A table of effective hole mass and band gap for crystals of three elements

We report the effective hole mass and band gap of 6 crystals of three elements, calculated at the rev-vdW-DF2 level with CP2K. The structures used here come from relaxations with PBEsol. The mean atomic mass is not a calculated result but follows from the formula.

```
crystal,structure,hole mass (mₑ),band gap (eV),mean atomic mass (u)
HfSnS4,Imma,0.322,0.327,71
B2PN,P-4m2,0.281,0.511,17
Si3GeO8,Cmmm,1.320,3.844,24
Si5GeN8,Pm,1.048,4.154,23
TiSi2O6,C2,2.694,4.300,22
ZrSi2O6,C2,3.841,5.064,27
```

Band gaps range from 0.327 eV for HfSnS4 to 5.064 eV for ZrSi2O6. In general, effective hole mass and band gap rise together in this set. For HfSnS4 and B2PN, the trend is reversed: 0.322 mₑ against 0.281 mₑ in effective hole mass, but 0.327 eV against 0.511 eV in band gap, so the band gap of HfSnS4 is smaller.